Computed band gaps for crystals that contain magnesium

For 11 crystals that contain magnesium, the band gaps were calculated with revPBE using GPAW 26.7.0. The results are tabulated below. All structures were taken from prior relaxations with PBE. Mean atomic masses were taken from the chemical formulas, not from the calculations.

```
crystal     structure  band gap (eV)  mean atomic mass (u)
MgNiO2          P-3m1            0.3                  28.7
MgGeO2         Cmc2_1            1.9                  32.2
MgZnGe2O6      Pmc2_1            2.3                  33.1
Mg3Zn3P4        P-43m            0.8                  39.3
Mg2WGeO6           R3            1.9                  40.1
Mg3Se2S          P3m1            2.6                  43.8
Mg2ZnCdSe4         Pm            1.6                  67.8
Y2MgSe4        spinel            1.4                  74.0
MgAuP            Pnma            0.0                  84.1
MgPbSeS           R3m            0.9                  85.6
MgZnTe2         P-4m2            1.6                  86.2
```

Across the entries, the mean atomic mass and the band gap varied without a clear pattern between them. Of all entries, Mg3Se2S gave the largest band gap (2.6 eV) and MgAuP the smallest (0.0 eV).